A table of formation energy and lattice parameter a for crystals of space group P4/mcc

Using SevenNet-0 in SevenNet, we calculated the formation energy and lattice parameter a of 9 crystals of space group P4/mcc, and the results are listed below. Mean atomic mass needs no calculation of the crystal. It is fixed by the formula.

| crystal | formation energy (eV/atom) | mean atomic mass (u) | a (Å) |
|---|---|---|---|
| Nb4NiSn | -0.0350 | 91.5 | 6.304 |
| Nb4NiSi | -0.3706 | 76.4 | 6.236 |
| Sr2ZrRuO6 | -2.5110 | 46.4 | 5.698 |
| Sr2HfTiO6 | -3.2888 | 49.8 | 5.663 |
| Sr2NbRuO6 | -2.3774 | 46.5 | 5.628 |
| Sr2HfRuO6 | -2.5881 | 55.1 | 5.676 |
| Sr2ZrTiO6 | -3.2022 | 41.0 | 5.686 |
| Sr2RuSnO6 | -1.9902 | 49.1 | 5.682 |
| La2ScAlO6 | -3.4115 | 44.6 | 5.524 |

There is a general tendency for the lattice parameter a to be larger in crystals whose formation energy is higher. Exceptions exist. Take Sr2NbRuO6: its formation energy, -2.3774 eV/atom, is higher than that of Sr2ZrTiO6, -3.2022 eV/atom. Yet its lattice parameter a, 5.628 Å, is smaller than that of Sr2ZrTiO6, 5.686 Å. A mean formation energy of -0.9277 eV/atom applies to the 3 crystals that contain niobium, against -2.8320 eV/atom for all other entries. Of all entries, Nb4NiSn has the highest formation energy at -0.0350 eV/atom, and La2ScAlO6 has the lowest formation energy at -3.4115 eV/atom.